### Calculated minimum direct gaps of crystals of space group Amm2

The table below lists the minimum direct gaps of 6 crystals of space group Amm2, calculated with LDA in GPAW 26.7.0. The geometries used here were obtained from an earlier relaxation with PBEsol. The mean atomic mass is derived from the formula alone and is included for reference.

```
crystal,minimum direct gap (eV),mean atomic mass (u)
BaZr2SnO6,3.398,53.45
ZrTiPb2O6,2.102,64.95
Ga4AsP3,1.232,55.84
CaCdS2O8,3.981,28.72
Sr2HfTiO6,2.917,49.76
BaCaZr2O6,3.631,45.59
```

As a rule, though not in every case, the minimum direct gap is smaller where the mean atomic mass is higher. For BaZr2SnO6 and Sr2HfTiO6 the pattern is reversed: BaZr2SnO6 has the higher mean atomic mass (53.45 u vs 49.76 u) but the larger minimum direct gap (3.398 eV vs 2.917 eV).